Computed band gaps, crystals of space group C2/c

We calculate the band gaps of 15 crystals of space group C2/c with PBEsol, using GPAW, and collect the results in the table below. A relaxation with PBE provides the crystal structures for these calculations. We take the mean atomic mass from the formula, not from the calculations.

| crystal | band gap (eV) | mean atomic mass (u) |
|---|---|---|
| Pb3TeSe2 | 0.41 | 151.2 |
| LiAuSe2 | 0.00 | 90.5 |
| KBiO2 | 1.81 | 70.0 |
| ZrTaNbN3 | 0.00 | 67.9 |
| LiAuS2 | 0.28 | 67.0 |
| AuAsO4 | 1.68 | 56.0 |
| Zr2TiSnS8 | 0.00 | 50.5 |
| GeO2 | 3.37 | 34.9 |
| MgGeO3 | 2.38 | 29.0 |
| V2O5 | 1.27 | 26.0 |
| Mg3ZnO4 | 3.02 | 25.3 |
| CaAlF5 | 7.03 | 23.2 |
| TiSi2O6 | 3.39 | 22.2 |
| Li5TiP3 | 0.63 | 19.5 |
| Li2CO3 | 5.03 | 12.3 |

Most crystals that have a larger band gap show a lower mean atomic mass. One departure is seen for GeO2, whose band gap of 3.37 eV is larger than the 0.63 eV of Li5TiP3, while its mean atomic mass of 34.9 u is higher than the 19.5 u of Li5TiP3. PBEsol usually gives band gaps that are smaller than the measured values.